## Gap between filled and empty levels, outward shift of the neighbours and maximum shift of a host atom of tellurium vacancies

We ran PBE calculations in Quantum ESPRESSO 7.5 for 12 tellurium vacancies. The table shows the resulting gap between filled and empty levels, outward shift of the neighbours and maximum shift of a host atom.

| crystal | crystal structure | defect | gap between filled and empty levels (eV) | mean outward shift of neighbours (Å) | max. shift of a host atom (Å) |
|---|---|---|---|---|---|
| Y2MgTe4 | P-6m2 | Te vacancy (4-fold site), cell of 27 atoms | 0.75 | -0.27 | 0.6 |
| PdTe2 | Pa-3 | Te vacancy, cell of 23 atoms | 0.00 | 0.01 | 0.2 |
| Zn6Te2Se3S | P3m1 | Te vacancy (site 2 of 2), cell of 35 atoms | 0.65 | -0.20 | 0.8 |
| MgPbTeSe | R3m | Te vacancy, cell of 27 atoms | 0.50 | -0.08 | 0.4 |
| Zn3Te2Se | Cmc2_1 | Te vacancy (site 2 of 2), cell of 23 atoms | 1.11 | -0.04 | 1.2 |
| ZnTe | wurtzite | Te vacancy, cell of 35 atoms | 1.24 | -0.08 | 1.3 |
| Zn4Te2SeS | Amm2 | Te vacancy, cell of 31 atoms | 1.06 | -0.31 | 1.6 |
| Cs4CdHgTe2 | R-3m | Te vacancy, −2% biaxial strain in the (0001) plane, cell of 31 atoms | 0.18 | 0.02 | 0.2 |
| ZnCdTeSe | R3m | Te vacancy, cell of 27 atoms | 1.07 | -0.10 | 1.4 |
| PbTe | rock salt | Te vacancy, cell of 31 atoms | 0.23 | -0.12 | 0.6 |
| Cd4Te2SeS | P3m1 | Te vacancy (site 1 of 2), cell of 31 atoms | 0.47 | -0.23 | 0.8 |
| CdTe | zinc blende | Te vacancy, cell of 31 atoms | 1.02 | -0.09 | 0.9 |

The gap between filled and empty levels ranges from 0.00 eV for the Te vacancy in PdTe2 to 1.24 eV for the Te vacancy in ZnTe. A larger gap between filled and empty levels mostly goes with a larger maximum shift of a host atom here. The Te vacancy in Y2MgTe4 breaks the pattern when set beside the Te vacancy in Cd4Te2SeS. Its gap between filled and empty levels is larger (0.75 eV against 0.47 eV). Its maximum shift of a host atom, however, is smaller (0.6 Å against 0.8 Å). 5 crystals in the table contain zinc. Their mean gap between filled and empty levels is 1.03 eV, compared with 0.45 eV for the remaining ones.